Band gaps on the k-point mesh of crystals of space group C2/m that contain oxygen

VASP calculations with r2SCAN gave the band gaps on the k-point mesh of the 12 crystals of space group C2/m that contain oxygen tabulated below. Before these calculations, each structure was relaxed with PBE+U. A gap below 0.1 eV counts as zero. Mean atomic masses follow from the formulas, not from the calculations.

```
crystal,mean atomic mass (u),gap on the k-point mesh (eV)
Sr2MnP2O8,32.32,2.4
Cs2Ga2Co2O7,48.86,1.5
Sr2FeSb2O8,46.35,0.9
MnPbBiO5,68.89,0.8
CrAg2O2F,53.12,0.7
K4FeO3,32.53,0.6
Li2Mn2BiO6,38.98,0.5
SmV4Cu3O12,36.84,0.0
RbDyCoO3,59.15,0.0
V3ZnAg4O8,48.60,0.0
V4PbO8,41.46,0.0
K2Cr9O19,28.34,0.0
```

The 3 crystals that contain manganese have a mean band gap on the k-point mesh of 1.2 eV, the others one of 0.4 eV. The mean atomic mass shows no clear dependence on the band gap on the k-point mesh in these data.